The table below lists the density of states near the Fermi level and maximum atomic spin moment of 9 point defects in crystals that contain cobalt, calculated with LDA in SIESTA. These values refer to structures relaxed beforehand with PBEsol.

```
crystal      crystal structure                                            defect  DOS within 0.4 eV of the Fermi level (states/eV per atom)  max. spin moment of an atom (μB)
Co3Rh3Ru2                 P3m1                                          16.7% Zn                                                       1.26                              1.60
CoPtO2                    R-3m                                            25% Cu                                                       0.57                              0.51
Ba3SrCo4O12                 Pm                                            25% Fe                                                       0.38                              1.88
Co2Pd                     Immm                                            10% Ni                                                       1.12                              1.70
Co2Ir                    P-3m1  25% Ni, −0.8% biaxial strain in the (0001) plane                                                       1.20                              1.61
CoNiPd                   P-3m1                                            25% Zn                                                       1.24                              1.73
FeCoNiPt                  Pmmm                                          12.5% Pd                                                       0.91                              2.89
FeCoB2                  Pmn2_1                                            25% Al                                                       0.54                              0.35
MnCo2Sn                Heusler                                          12.5% Ga                                                       0.54                              3.21
```

In this set of crystals, the maximum atomic spin moment and the density of states near the Fermi level do not appear to be related in any clear way. The maximum atomic spin moment ranges from 0.35 μB for FeCoB2 with 25% Al to 3.21 μB for MnCo2Sn with 12.5% Ga.